# Table of elastic constant C33 and elastic constant C13 for crystals of space group R-3

We calculated the elastic constant C33 and elastic constant C13 of 11 crystals of space group R-3 with MACE-MPA-0. The calculations were run in MACE 0.3.16, and the results are collected in the table below.

```
crystal    C33 (GPa)  C13 (GPa)
Hf8O13         185.0     140.14
Al3InO6        356.1     110.64
Sc2AlBiO6      209.8      64.89
MnFeC2O6       131.4      62.71
MgGeS3         105.2      38.39
InCu3S3         87.0      34.80
CoMo6Se8       124.6      34.33
Fe5CuSe6        96.3      30.26
InAgGe2O6       69.8      23.93
BaY2FeO6       101.1      21.63
ZnPbCl6         50.6      16.23
```

The highest elastic constant C13 in the table belongs to Hf8O13 (140.14 GPa). The lowest elastic constant C13 belongs to ZnPbCl6 (16.23 GPa). The elastic constant C33 and the elastic constant C13 tend to go together here. Where the elastic constant C33 is higher, the elastic constant C13 is mostly higher as well. Compare BaY2FeO6 with InCu3S3: the elastic constant C33 of BaY2FeO6 is higher (101.1 GPa against 87.0 GPa), while its elastic constant C13 is lower (21.63 GPa against 34.80 GPa). This runs against the tendency. A mean elastic constant C13 of 70.66 GPa is found for the 6 crystals that contain oxygen, against 30.80 GPa for all other crystals in the table.